Crystals that contain germanium and their shear modulus, elastic constant C11 and volume per atom

The table we put together listed the shear modulus, elastic constant C11 and volume per atom of 10 crystals that contain germanium, all calculated with SevenNet-0 in SevenNet 0.13.0.

```
crystal	shear modulus (GPa)	C11 (GPa)	volume per atom (Å³)
Si4Ge2SnC3 (R3m)	42.69	169.5	15.423
CoGe (P2_13)	43.84	203.0	12.580
Zr3Ge3N8 (R-3m)	76.42	323.8	12.129
TiSi3Ge4 (P-43m)	11.83	96.3	22.886
Si7Ge3Sn2 (P3m1)	26.66	98.3	23.313
TiNi8Si6Ge (R3)	24.10	219.4	11.844
Cd2GeSnO6 (R3)	40.41	245.7	12.706
SiGeSn2 (P3m1)	15.15	64.7	28.776
ZnGeO3 (R-3)	35.86	313.1	10.350
SiGeSnPb (P-4m2)	13.44	68.0	30.652
```

As a tendency rather than a strict rule, the crystals with the larger volumes per atom had the lower elastic constants C11. One exception was Zr3Ge3N8 against TiNi8Si6Ge. Zr3Ge3N8 had the larger volume per atom (12.129 Å³ against 11.844 Å³), yet its elastic constant C11 was higher, 323.8 GPa against 219.4 GPa. For volume per atom, the range ran from 10.350 Å³ for ZnGeO3 up to 30.652 Å³ for SiGeSnPb. When we split the table, the 6 crystals that contain silicon averaged a volume per atom of 22.149 Å³ and the rest one of 11.941 Å³.

We should keep in mind that calculations of this kind do not settle whether all of these crystals can be made. Some are known only on paper.